**Summary of elastic constant C12 and electron–phonon coupling constant for crystals of four elements**

Calculated values of elastic constant C12 and electron–phonon coupling constant are given below for 10 crystals of four elements. All were obtained with PBEsol in the unnamed code.

```
crystal    structure  C12 (GPa)  electron–phonon coupling λ
TaNb2MoC2       P3m1     152.19                         0.3
HfTi3CN3       Pm-3m     110.35                         0.5
ZrTaNb2N4       P3m1     199.25                         0.2
TiTaRuW        F-43m     177.79                         0.2
ZrHf2TiN4       P4mm     226.86                         0.9
BaIn2AuGe       I4mm      44.50                         0.4
V3WSi2C2        P3m1     140.37                         0.6
TaNb2CN2        P3m1     207.24                         0.3
WMoGeC          P3m1     173.60                         0.3
ZrHf2VN4        P3m1     157.28                         0.7
```

Among the 3 crystals that contain hafnium, the electron–phonon coupling constant averages 0.7, against 0.3 among the others. No consistent tendency linking the electron–phonon coupling constant to the elastic constant C12 is observed in the table.

Some of the crystals considered exist only on paper. Calculations of this kind do not settle whether all of them can be made.